# A table of crystals of space group Fm-3m that contain fluorine and their minimum direct gaps

For a first look at crystals of space group Fm-3m that contain fluorine, the table shows the minimum direct gaps of 14 of them, as calculated with G0W0@PBE in VASP. Keep in mind that the structures were first relaxed with PBEsol, and only then were the values calculated with another method. One column is different from the rest: the mean atomic mass follows from the formula and is not a calculated result.

| crystal | mean atomic mass (u) | minimum direct gap (eV) |
|---|---|---|
| KSbF6 | 34.36 | 10.46 |
| K2SiF6 | 24.47 | 11.85 |
| KNa2AlF6 | 22.60 | 9.40 |
| NaAsF6 | 26.49 | 10.80 |
| Cs2SnF6 | 55.39 | 9.60 |
| Cs2GaAgF6 | 55.74 | 5.64 |
| Rb2SiF6 | 34.78 | 11.45 |
| Cs2SiF6 | 45.32 | 11.03 |
| Cs2InAgF6 | 60.25 | 4.72 |
| Ag2SiF6 | 39.76 | 6.02 |
| NaSbF6 | 32.34 | 9.96 |
| NaPF6 | 20.99 | 12.34 |
| Cs2AlAgF6 | 51.47 | 6.85 |
| NaBiF6 | 43.24 | 6.98 |

- As a general tendency, the mean atomic mass is lower where the minimum direct gap is larger.
- The trend is not followed by Rb2SiF6 and KNa2AlF6. The minimum direct gap of Rb2SiF6 is larger (11.45 eV, against 9.40 eV for KNa2AlF6), while the mean atomic mass of Rb2SiF6, at 34.78 u, is higher than the 22.60 u of KNa2AlF6.
- Likewise, Cs2SnF6 has a larger minimum direct gap than Ag2SiF6 (9.60 eV and 6.02 eV), and still its mean atomic mass (55.39 u) is higher than that of Ag2SiF6 (39.76 u).
- We can split the table into two groups: 4 crystals that contain silver, with a mean minimum direct gap of 5.81 eV, and the rest, with a mean of 10.39 eV.

A word of caution: whether all of these crystals can be made is not something these calculations can show. Some of them are only on paper.